### Poisson's ratio, minimum direct gap and lattice parameter a for crystals of space group Pnnm

I calculated the Poisson's ratio, minimum direct gap and lattice parameter a for 9 crystals of space group Pnnm with PBE, using VASP, and list the results below.

```
crystal  Poisson's ratio  minimum direct gap (eV)  a (Å)
SrCl2              0.237                      5.3   6.72
CaCl2              0.271                      5.4   6.40
RuAs2              0.215                      0.8   5.49
OsAs2              0.212                      0.9   5.48
FeAs2              0.186                      0.4   5.31
RuP2               0.205                      0.9   5.14
FeP2               0.168                      0.6   4.96
InSe               0.188                      1.2   4.94
InS                0.172                      1.7   4.88
```

I find the largest value of Poisson's ratio for CaCl2, 0.271, and the smallest for FeP2, 0.168. As a rule, a larger lattice parameter a goes with a higher Poisson's ratio in this table, with some exceptions. SrCl2 and CaCl2 go against this: SrCl2 has the larger lattice parameter a of the two (6.72 Å against 6.40 Å), yet its Poisson's ratio is lower (0.237 against 0.271).